### Crystals of two elements: band gap and effective hole mass

For 15 crystals of two elements, the table gives the band gap and effective hole mass as calculated with WC in FLEUR. The calculations start from crystal structures that r2SCAN has already relaxed. Unlike the other columns, the mean atomic mass is not a calculated result but follows from the formula.

| crystal | structure | band gap (eV) | hole mass (mₑ) | mean atomic mass (u) |
|---|---|---|---|---|
| InP | wurtzite | 0.5 | 0.13 | 72.9 |
| BSb | zinc blende | 0.7 | 0.20 | 66.3 |
| BAs | zinc blende | 1.1 | 0.23 | 42.9 |
| GaP | wurtzite | 1.3 | 0.25 | 50.3 |
| PbS | P6_3/mmc | 1.3 | 0.28 | 119.6 |
| BP | zinc blende | 1.2 | 0.28 | 20.9 |
| BP | wurtzite | 0.9 | 0.36 | 20.9 |
| Sn3As4 | P-43m | 0.4 | 0.38 | 93.7 |
| ZnS | wurtzite | 2.1 | 0.42 | 48.7 |
| AlP | wurtzite | 1.8 | 0.44 | 29.0 |
| BN | zinc blende | 4.3 | 0.52 | 12.4 |
| CeO2 | fluorite | 1.9 | 1.42 | 57.4 |
| BiCl3 | P6_3/m | 2.9 | 1.81 | 78.8 |
| CsF | rock salt | 5.4 | 1.93 | 76.0 |
| CaCl2 | rutile | 5.3 | 2.13 | 37.0 |

Crystals with a larger band gap mostly have a larger effective hole mass as well. BAs and Sn3As4 break the tendency. The band gap is larger for BAs (1.1 eV, against 0.4 eV), while the effective hole mass is smaller for BAs (0.23 mₑ, against 0.38 mₑ). The series BN 0.52 mₑ, BP (zinc blende) 0.28 mₑ, BAs 0.23 mₑ, BSb 0.20 mₑ changes one element down a group, and the effective hole mass drops with each step.